**Crystals of the CdI2 type: elastic constant C44, shear modulus, lattice parameter c and volume per atom**

Calculated elastic constant C44, shear modulus, lattice parameter c and volume per atom for 7 crystals of the CdI2 type are given in the table. The calculations used vdW-DF-C09 as implemented in SIESTA.

<table>
<tr><th>crystal</th><th>C44 (GPa)</th><th>shear modulus (GPa)</th><th>c (Å)</th><th>volume per atom (Å³)</th></tr>
<tr><td>SnS2</td><td>15.67</td><td>26.2</td><td>5.71</td><td>22.499</td></tr>
<tr><td>PtTe2</td><td>30.29</td><td>30.1</td><td>5.29</td><td>25.014</td></tr>
<tr><td>ZrS2</td><td>16.68</td><td>31.6</td><td>5.72</td><td>21.739</td></tr>
<tr><td>HfS2</td><td>16.45</td><td>32.8</td><td>5.72</td><td>21.305</td></tr>
<tr><td>PtSe2</td><td>36.12</td><td>33.2</td><td>5.03</td><td>20.529</td></tr>
<tr><td>TiS2</td><td>21.12</td><td>35.8</td><td>5.55</td><td>18.159</td></tr>
<tr><td>VS2</td><td>25.18</td><td>43.4</td><td>5.66</td><td>16.253</td></tr>
</table>

The lattice parameter c and the elastic constant C44 broadly move in opposite directions. Crystals with a larger lattice parameter c mostly have a lower elastic constant C44. An exception is ZrS2: its lattice parameter c (5.72 Å) is larger than that of SnS2 (5.71 Å), yet its elastic constant C44 (16.68 GPa) is higher than that of SnS2 (15.67 GPa). Along TiS2 21.12 GPa, ZrS2 16.68 GPa, HfS2 16.45 GPa, where a single element moves down its group, each step gives a smaller elastic constant C44.